We calculated the formation energy and bulk modulus of 11 crystals of two elements with PET-MAD-S 1.6, using UPET. The results are given in the table.

| crystal | structure | formation energy (eV/atom) | bulk modulus (GPa) |
|---|---|---|---|
| CsBr | CsCl type | -2.137 | 13.56 |
| SiSn3 | P-4m2 | 0.117 | 47.04 |
| ThBi | NiAs type | -0.710 | 51.82 |
| Si5Sn3 | P-43m | 0.150 | 64.73 |
| Al3S4 | Fd-3m | -1.096 | 82.68 |
| ZnAg3 | Imm2 | -0.015 | 87.08 |
| YS | rock salt | -2.311 | 93.30 |
| V4Au5 | I4/mmm | 0.043 | 155.22 |
| Nb3Mo5 | C2/m | -0.045 | 155.30 |
| AlPt3 | Cu3Au type | -0.726 | 212.54 |
| Ta2C | CdI2 type | -0.718 | 246.78 |

The formation energy shows no clear trend with the bulk modulus. The formation energy ranges from -2.311 eV/atom for YS to 0.150 eV/atom for Si5Sn3.